# Mean nearest-neighbour distance and ionisation energy for films with (001) faces that contain oxygen

For 10 films with (001) faces that contain oxygen, the table reports mean nearest-neighbour distance and ionisation energy. All entries come from LDA calculations run in Quantum ESPRESSO 7.5.

| crystal | crystal structure | film | mean nearest-neighbour distance (Å) | ionisation energy (eV) |
|---|---|---|---|---|
| SiO2(001) | P4_12_12 | 5.2 Å | 1.5612 | 7.9 |
| Al2O3(001) | C2/m | 16.3 Å | 1.7614 | 6.9 |
| AgTcO4(001) | I4_1/a | 11.1 Å | 1.8366 | 7.1 |
| TiO2(001) | P4_2/mnm | 7.3 Å | 1.8486 | 6.0 |
| WPbO4(001) | I4_1/a | 11.6 Å | 1.9063 | 7.1 |
| Ti3S2O4(001) | – | 9 Å, S at the surface | 1.9115 | 6.2 |
| ZrO2(001) | P2_1/c | 10.3 Å | 2.0080 | 7.3 |
| MgZnO2(001) | – | 8 Å, Zn at the surface | 2.0812 | 5.3 |
| MgCdO2(001) | – | 8 Å, Cd at the surface | 2.0866 | 3.2 |
| ZrSO(001) | P2_13 | 5.6 Å | 2.1032 | 5.6 |

Sorting by mean nearest-neighbour distance shows a tendency: the larger the mean nearest-neighbour distance, the lower the ionisation energy, with some departures. ZrO2(001) and Al2O3(001) run against this tendency: ZrO2(001) has the larger mean nearest-neighbour distance of the two (2.0080 Å against 1.7614 Å), yet its ionisation energy is higher (7.3 eV against 6.9 eV). For MgZnO2(001) and MgCdO2(001), the mean nearest-neighbour distance hardly differs (2.0812 Å against 2.0866 Å), while the ionisation energy does (5.3 eV against 3.2 eV). At 2.1032 Å, the mean nearest-neighbour distance of ZrSO(001) is the largest listed. SiO2(001) sits at the other end with 1.5612 Å.